The table below lists the band gaps of 9 crystals that contain bismuth, calculated with r2SCAN+D3(BJ) in VASP. The calculations were performed on structures that had been relaxed with PBE+D3(BJ) beforehand. The mean atomic mass given in the table is not a calculated quantity. It follows directly from the chemical formula.

| crystal | band gap (eV) | mean atomic mass (u) |
|---|---|---|
| Bi4Se3S3 (C2/m) | 0.55 | 116.9 |
| BiSb3S4Br4 (Pm) | 1.87 | 85.2 |
| GaIn5Bi5As (Pmm2) | 0.00 | 147.0 |
| BiSe (zinc blende) | 0.00 | 144.0 |
| CuBiAsCl (P3m1) | 0.79 | 95.7 |
| GaIn5Bi5Sb (Pmm2) | 0.00 | 150.9 |
| BiSb3Te5S (Cm) | 0.17 | 124.4 |
| BiSbBr6 (C2) | 2.56 | 101.3 |
| Bi2Te (P4/nmm) | 0.00 | 181.9 |

The data suggest an inverse tendency: where the band gap is larger, the mean atomic mass is usually lower. An exception is BiSbBr6. Its band gap (2.56 eV) is larger than that of BiSb3S4Br4 (1.87 eV), yet its mean atomic mass, 101.3 u, is higher than the 85.2 u of BiSb3S4Br4.